For 9 crystals that contain hydrogen we have calculated the effective electron mass, effective hole mass and minimum direct gap with r2SCAN+D4, and the runs were done in the unnamed plane-wave code. The results are tabulated below. The column of mean atomic mass comes from the chemical formula, not from the calculations.

```
crystal     structure  electron mass (mₑ)  hole mass (mₑ)  minimum direct gap (eV)  mean atomic mass (u)
H8SeC13          P2/c                 2.4           4.523                    2.565                    11
LiH2N             I-4                 0.6           4.074                    4.143                     6
H4CSN2         P2_1/c                 1.1           3.451                    4.780                    10
H3SeC4         P2_1/c                 2.3           2.387                    2.587                    16
TeH8C13          P2/c                 6.6           2.266                    2.432                    13
HC5SIO         P2_1/c                 2.7           1.466                    1.179                    26
HgH4C3NCl2        P-1                 1.9           1.371                    3.071                    30
H4CSN2           Pnma                 1.5           1.271                    3.755                    10
HgH4C3Br2N        P-1                 1.5           1.206                    2.951                    38
```

On the whole, crystals with a larger effective electron mass have a smaller minimum direct gap. The tendency is not without exceptions. H4CSN2 (P2_1/c) goes against this: its effective electron mass is larger than that of LiH2N (1.1 mₑ against 0.6 mₑ), yet its minimum direct gap is larger (4.780 eV against 4.143 eV).